**Table of defect formation energy and maximum shift of a host atom for point defects in crystals that contain aluminium**

All values in the table below are results of calculations with PBEsol in VASP. They give the defect formation energy and maximum shift of a host atom of 12 point defects in crystals that contain aluminium.

| crystal | crystal structure | defect | defect formation energy (eV) | max. shift of a host atom (Å) |
|---|---|---|---|---|
| AlGaIn2O6 | P-6m2 | Al-on-In antisite, cell of 40 atoms | -2.9 | 0.187 |
| Al3InP4 | P-43m | Li interstitial, cell of 33 atoms | 0.3 | 0.087 |
| AlIn2N3 | Imm2 | H interstitial, cell of 31 atoms | 1.1 | 0.174 |
| Al2Ga2GeO8 | C2/m | Ga-on-Al antisite, cell of 26 atoms | 3.0 | 0.069 |
| AlGa4InN6 | Cm | In-on-Ga antisite (site 4 of 4), cell of 36 atoms | 1.3 | 0.162 |
| Al4GaSb2As3 | Imm2 | As-on-Al antisite (next to 2 As and 2 Sb), cell of 30 atoms | 1.7 | 0.214 |
| TaAl | P4/mmm | N interstitial, cell of 33 atoms | -0.5 | 0.182 |
| Al6AsP5 | P-4m2 | P-on-As antisite, cell of 48 atoms | -0.3 | 0.060 |
| Al3CuRu | I4mm | H interstitial, cell of 26 atoms | 0.6 | 0.300 |
| Al2AsP | R3m | P-on-Al antisite (next to 3 As and 1 P), cell of 28 atoms | 2.7 | 0.099 |
| AlGa3In2N6 | Cm | N interstitial, cell of 25 atoms | 3.6 | 0.749 |
| Al | P6_3/mmc | Al vacancy (site 1 of 2), cell of 47 atoms | 0.6 | 0.055 |

With respect to the maximum shift of a host atom, the extremes are the N interstitial in AlGa3In2N6 at 0.749 Å and the Al vacancy in Al at 0.055 Å. A relation between the maximum shift of a host atom and the defect formation energy is not apparent from these data. A mean maximum shift of a host atom of 0.362 Å is found for the 3 crystals that contain nitrogen, and one of 0.139 Å for the rest.